## Crystals that contain osmium compared by formation energy, mean nearest-neighbour distance, net spin moment per atom and density

Here we have 10 crystals that contain osmium, and for each one the formation energy, mean nearest-neighbour distance, net spin moment per atom and density were calculated with PBEsol, using GPAW.

| crystal | formation energy (eV/atom) | mean nearest-neighbour distance (Å) | net moment per atom (μB) | density (g/cm³) |
|---|---|---|---|---|
| Tl2OsBr3Cl3 (Fmm2) | -0.6814 | 2.6155 | 0.222 | 6.5 |
| Fe2PtOs (P4/mmm) | 0.0535 | 2.5974 | 0.000 | 16.0 |
| CoOs (CsCl type) | 0.4142 | 2.5128 | 0.718 | 16.9 |
| K2OsBr2Cl4 (Imm2) | -1.1566 | 2.6083 | 0.222 | 4.0 |
| NbCo3Cu3Os (P-4m2) | 0.2343 | 2.5528 | 0.380 | 11.3 |
| Rb2OsBr3Cl3 (Fmm2) | -1.1542 | 2.6516 | 0.222 | 4.5 |
| K2OsBr3Cl3 (Fmm2) | -1.1241 | 2.6322 | 0.222 | 4.1 |
| Sr2ZrOsO6 (P4/mmm) | -2.5576 | 2.1600 | 0.030 | 7.1 |
| Co5Os (R32) | 0.0666 | 2.4636 | 0.852 | 12.4 |
| GaFe4Os2Sn (Amm2) | 0.1438 | 2.5327 | 1.201 | 12.3 |

Looking across the table, a higher formation energy tends to come with a larger net spin moment per atom. The tendency does not hold for every pair. Fe2PtOs has the higher formation energy (0.0535 eV/atom against -1.1566 eV/atom for K2OsBr2Cl4), yet its net spin moment per atom of 0.000 μB is smaller than that of K2OsBr2Cl4, at 0.222 μB. Comparing CoOs with GaFe4Os2Sn gives another case that breaks the pattern, since CoOs has the higher formation energy, 0.4142 eV/atom compared with 0.1438 eV/atom, and yet its net spin moment per atom of 0.718 μB is smaller than the 1.201 μB of GaFe4Os2Sn. GaFe4Os2Sn comes out with the largest net spin moment per atom in the table, 1.201 μB, while Fe2PtOs has the smallest, 0.000 μB. Of the crystals here, 3 contain cobalt. Their mean net spin moment per atom is 0.650 μB, against 0.303 μB for the others.

Some of these crystals exist only on paper, and calculations of this kind don't show whether all of them can be made.